### Minimum direct gap and effective hole mass computed for crystals that contain gallium

For 10 crystals that contain gallium we calculated the minimum direct gap and effective hole mass with PBE, using VASP, and the results are collected in the table below. The mean atomic mass needs no calculation, as it follows from the formula alone.

| crystal | minimum direct gap (eV) | hole mass (mₑ) | mean atomic mass (u) |
|---|---|---|---|
| GaInCu2S4 (I-4) | 0.3 | 0.23 | 54.98 |
| CeGa2PbO6 (R32) | 0.5 | 1.86 | 58.28 |
| Ga4P3N (P-4m2) | 0.5 | 0.17 | 48.23 |
| YScGaN3 (C2/c) | 1.0 | 0.29 | 40.93 |
| BaAlGaTe4 (I222) | 1.1 | 0.33 | 106.35 |
| Al7GaAs4P4 (Pmm2) | 1.3 | 0.27 | 42.64 |
| Al3Ga2As3P2 (Imm2) | 1.4 | 0.33 | 50.71 |
| Al2Ga5InN8 (Cm) | 1.6 | 0.59 | 39.34 |
| ScAlGa6O12 (P1) | 2.7 | 4.73 | 34.11 |
| Al3Ga2BN6 (Cm) | 3.3 | 0.69 | 26.27 |

The minimum direct gap is largest for Al3Ga2BN6 (3.3 eV) and smallest for GaInCu2S4 (0.3 eV). The minimum direct gap tends to run against the mean atomic mass, being smaller for most crystals whose mean atomic mass is higher. Al3Ga2As3P2 and YScGaN3 go against this tendency: with a mean atomic mass of 50.71 u, Al3Ga2As3P2 exceeds YScGaN3 (40.93 u) in this respect, yet its minimum direct gap, 1.4 eV, is larger than that of YScGaN3, 1.0 eV. Averaged over the 6 crystals that contain aluminium, the minimum direct gap is 1.9 eV, whereas the remaining crystals average 0.6 eV.